We calculated the volume per atom and net spin moment per atom of 14 crystals of space group P4mm with PBE, using VASP, and collect the results here.

```
crystal,volume per atom (Å³),net moment per atom (μB)
Sr8Co3Rh2,30.9,0.000
LaY3Ni4Si4,18.4,0.008
La2Ni3RuSi4,16.6,0.000
NiBiSO2,15.5,0.090
KTi2TaO6,14.3,0.158
Al2CuPtRu2,13.8,0.244
CrBiO3,12.4,0.598
Al2CoNi2Ge,12.2,0.096
Co2NiCu4Pt,12.2,0.501
ZrHfCo6B,12.1,0.304
Ni7Cu19Rh2,11.8,0.088
Co3Ni3Ru2,11.7,0.953
FeCo3Ni3Pt,11.7,1.273
MnFe2Ni8Pd,11.6,1.195
```

Crystals with a larger volume per atom mostly have a smaller net spin moment per atom, though the trend is not strict. Compare Al2CuPtRu2 and Ni7Cu19Rh2. The volume per atom is larger for Al2CuPtRu2 (13.8 Å³ against 11.8 Å³), but the net spin moment per atom of Al2CuPtRu2 is larger (0.244 μB against 0.088 μB), contrary to the trend. The volume per atom of Ni7Cu19Rh2 (11.8 Å³) is close to that of Co3Ni3Ru2 (11.7 Å³), yet their net spin moment per atom differs clearly, at 0.088 μB and 0.953 μB.